### Point defects in crystals that contain silicon: maximum gap near the Fermi level, distance to the site's neighbours and maximum atomic spin moment

We report here the maximum gap near the Fermi level, distance to the site's neighbours and maximum atomic spin moment of 10 point defects in crystals that contain silicon. Each value comes from a HISS calculation run in the unnamed code.

```json
[
  {"crystal": "SiO2", "crystal structure": "C2/c", "defect": "2.78% Br", "max. gap near the Fermi level (eV)": 3.48, "mean distance to neighbours (Å)": 2.54, "max. spin moment of an atom (μB)": 0.1},
  {"crystal": "SiS2", "crystal structure": "–", "defect": "4.17% Ga, sheet", "max. gap near the Fermi level (eV)": 2.29, "mean distance to neighbours (Å)": 2.40, "max. spin moment of an atom (μB)": 0.2},
  {"crystal": "CdSiSnO5", "crystal structure": "C2/c", "defect": "In-doped, cell of 32 atoms", "max. gap near the Fermi level (eV)": 2.34, "mean distance to neighbours (Å)": 2.00, "max. spin moment of an atom (μB)": 0.5},
  {"crystal": "Y2Si2O7", "crystal structure": "P2_1/m", "defect": "Ga-doped, cell of 44 atoms", "max. gap near the Fermi level (eV)": 5.29, "mean distance to neighbours (Å)": 1.80, "max. spin moment of an atom (μB)": 0.5},
  {"crystal": "MgSiO3", "crystal structure": "Cmcm", "defect": "B-doped, cell of 60 atoms", "max. gap near the Fermi level (eV)": 5.06, "mean distance to neighbours (Å)": 1.95, "max. spin moment of an atom (μB)": 0.7},
  {"crystal": "SiC", "crystal structure": "P6_3mc", "defect": "W-doped, cell of 32 atoms", "max. gap near the Fermi level (eV)": 1.31, "mean distance to neighbours (Å)": 2.02, "max. spin moment of an atom (μB)": 1.0},
  {"crystal": "Si", "crystal structure": "Cmcm", "defect": "Mo-doped, cell of 36 atoms", "max. gap near the Fermi level (eV)": 0.99, "mean distance to neighbours (Å)": 2.46, "max. spin moment of an atom (μB)": 1.7},
  {"crystal": "Si3N4", "crystal structure": "P6_3/m", "defect": "Mn-doped, cell of 42 atoms", "max. gap near the Fermi level (eV)": 2.45, "mean distance to neighbours (Å)": 1.82, "max. spin moment of an atom (μB)": 2.6},
  {"crystal": "CdSiP2", "crystal structure": "I-42d", "defect": "Fe-doped, cell of 40 atoms", "max. gap near the Fermi level (eV)": 2.15, "mean distance to neighbours (Å)": 2.45, "max. spin moment of an atom (μB)": 3.6},
  {"crystal": "BaSi2", "crystal structure": "Pnma", "defect": "Mn-doped, cell of 24 atoms", "max. gap near the Fermi level (eV)": 0.68, "mean distance to neighbours (Å)": 2.61, "max. spin moment of an atom (μB)": 4.5}
]
```

The largest maximum gap near the Fermi level in the table belongs to Ga-doped Y2Si2O7, at 5.29 eV, and the smallest to Mn-doped BaSi2, at 0.68 eV. The distance to the site's neighbours and the maximum gap near the Fermi level tend to move in opposite directions: a larger distance to the site's neighbours usually comes with a smaller maximum gap near the Fermi level.

Not every pair follows the rule. For SiO2 with 2.78% Br the distance to the site's neighbours is 2.54 Å and for W-doped SiC it is 2.02 Å, yet the maximum gap near the Fermi level of SiO2 with 2.78% Br (3.48 eV) is larger than that of W-doped SiC (1.31 eV). The mean maximum gap near the Fermi level is 1.65 eV for the crystals outside the group of 4 that contain oxygen, and 4.04 eV within that group. The distance to the site's neighbours is almost equal for Ga-doped Y2Si2O7 (1.80 Å) and Mn-doped Si3N4 (1.82 Å), whereas the maximum gap near the Fermi level is 5.29 eV for the former and 2.45 eV for the latter.